# Computed density of states near the Fermi level and formation energy for crystals that contain nitrogen

The table below lists the density of states near the Fermi level and formation energy of 15 crystals that contain nitrogen. I calculated all values with PBE in CP2K.

| crystal | DOS within 0.2 eV of the Fermi level (states/eV per atom) | formation energy (eV/atom) |
|---|---|---|
| ZrHf4N5 (I4/mmm) | 0.308 | -1.86 |
| Zr3Hf2CN4 (I4mm) | 0.307 | -1.71 |
| ZrHf2CN2 (I4/mmm) | 0.240 | -1.64 |
| Hf2NbN3 (Immm) | 0.311 | -1.59 |
| ZrTiNbN3 (Imm2) | 0.399 | -1.52 |
| Hf2NbCN2 (P3m1) | 0.285 | -1.46 |
| TiTaN2 (I4_1/amd) | 0.436 | -1.45 |
| ZrHfCN (Pmn2_1) | 0.340 | -1.30 |
| Lu3InN (Pm-3m) | 0.392 | -1.00 |
| TaNb3N4 (P3m1) | 0.284 | -0.79 |
| Nb4Al2CN (P-3m1) | 0.412 | -0.65 |
| AlGa3PN3 (P3m1) | 0.053 | -0.47 |
| Ga2PN (P3m1) | 0.079 | -0.19 |
| Ge3N2 (R3m) | 0.249 | 0.44 |
| CdSiN2 (P-6m2) | 0.473 | 0.71 |

Sorting the crystals by formation energy does not bring their density of states near the Fermi level into any recognisable order. The formation energy is highest for CdSiN2, with 0.71 eV/atom, and lowest for ZrHf4N5, with -1.86 eV/atom.